# Calculated mean nearest-neighbour distance, formation energy and density of crystals that contain palladium

Using HSE06 in the unnamed code, we obtained the mean nearest-neighbour distance, formation energy and density of 14 crystals that contain palladium. The table shows them. The mean atomic mass is not a calculated result. It follows from the formula.

| crystal | mean nearest-neighbour distance (Å) | mean atomic mass (u) | formation energy (eV/atom) | density (g/cm³) |
|---|---|---|---|---|
| Ta2Pd5Ir5 (P2/m) | 2.7131 | 155 | −0.329 | 17.4 |
| TaPd5 (C2/m) | 2.7177 | 119 | −0.521 | 13.1 |
| Zr4PdPt3Ge4 (P-43m) | 2.6556 | 112 | −1.144 | 9.6 |
| TiPd7 (Fm-3m) | 2.7589 | 99 | −0.408 | 11.1 |
| CuPd2Sn (Pmmm) | 2.7455 | 99 | −0.485 | 10.6 |
| NiCuPd4Sn2 (Pmmm) | 2.7005 | 98 | −0.489 | 10.8 |
| Pd3Ge (I4/mcm) | 2.5364 | 98 | −0.593 | 11.0 |
| AlPd3 (I4/mcm) | 2.5495 | 87 | −0.803 | 9.9 |
| LiPd2Sn (Heusler) | 2.7231 | 85 | −0.802 | 9.0 |
| Ni7Cu4PdSn4 (Pmmm) | 2.6065 | 78 | −0.141 | 9.7 |
| NiPdB (P4/nbm) | 2.1058 | 59 | −0.149 | 9.5 |
| NiPdSi2 (Pmc2_1) | 2.3226 | 55 | −0.578 | 7.0 |
| Pd3RuSi8 (Pm-3m) | 2.4395 | 54 | −0.328 | 5.8 |
| Ni5PdC2 (C2) | 1.8754 | 53 | 0.137 | 8.7 |

The largest mean nearest-neighbour distance in the table belongs to TiPd7 (2.7589 Å). The smallest mean nearest-neighbour distance belongs to Ni5PdC2 (1.8754 Å). The mean nearest-neighbour distance largely follows the mean atomic mass. Crystals with a higher mean atomic mass mostly show a larger mean nearest-neighbour distance. An exception is Zr4PdPt3Ge4. Its mean atomic mass of 112 u is higher than the 85 u of LiPd2Sn. Its mean nearest-neighbour distance of 2.6556 Å is smaller than the 2.7231 Å of LiPd2Sn. Pd3RuSi8 and Ni5PdC2 have nearly the same mean atomic mass, 54 u and 53 u. Their mean nearest-neighbour distances differ clearly: 2.4395 Å and 1.8754 Å.